### Calculated work function, mean nearest-neighbour distance and density of states near the Fermi level of films with (100) faces that contain oxygen

For 10 films with (100) faces that contain oxygen, we calculated work function, mean nearest-neighbour distance and density of states near the Fermi level with PBEsol, using the unnamed code. The results are given in the following table.

```
crystal	crystal structure	film	work function (eV)	mean nearest-neighbour distance (Å)	DOS within 0.2 eV of the Fermi level (states/eV per atom)
TiIrO4(100)	–	10 Å, O at the surface	5.895	1.919	0.619
Ba2Cu3O5(100)	Cmmm	5.9 Å	3.654	2.013	0.367
Ba2IrO4(100)	I4/mmm	6.0 Å	3.191	2.209	0.795
TiO(100)	C2/m	14.1 Å	2.710	1.970	0.478
ThAg2SnP2O2(100)	–	8 Å, Sn at the surface	4.853	2.318	0.608
Li4VMnO4F2(100)	–	9 Å, Mn at the surface	4.106	1.912	0.185
TiNbO4(100)	Cmmm	6.6 Å	4.689	1.895	0.451
Ba2CuO3(100)	Immm	7.5 Å	1.877	2.104	0.216
TaNbVWO8(100)	Imm2	10.0 Å	3.997	1.902	0.457
TiWO4(100)	I-4m2	7.8 Å	3.903	1.884	0.131
```

In this table, the work function and the mean nearest-neighbour distance show no clear relation to each other.